SevenNet 0.13.0 was used with SevenNet-l3i5 to calculate the formation energy and elastic constant C12 of 12 crystals of space group P3m1. The table gives the results.

| crystal | formation energy (eV/atom) | C12 (GPa) |
|---|---|---|
| Ga3SbAs2 | -0.257 | 36.87 |
| Si2GeSn3 | 0.120 | 31.60 |
| Si2Sn3C3 | 0.274 | 87.06 |
| HfMoN | -0.691 | 206.12 |
| Si2SnC3 | 0.368 | 117.24 |
| Ga2Cu9Au | 0.034 | 123.15 |
| EuSiN2 | -0.681 | 66.69 |
| Ni3PtSiPb | -0.182 | 181.85 |
| Zr4Ta3VC4N4 | -0.712 | 173.80 |
| MgGeN2 | -0.411 | 110.48 |
| BaTiTe3 | -0.885 | 62.49 |
| In2TlP3 | -0.076 | 31.15 |

For Si2SnC3, the formation energy is 0.368 eV/atom. No other crystal here reaches that. At the other end stands BaTiTe3, with -0.885 eV/atom. No clear trend links the elastic constant C12 to the formation energy in these crystals. The crystals that contain tin number 3. They have a mean formation energy of 0.254 eV/atom. For the rest it is -0.429 eV/atom.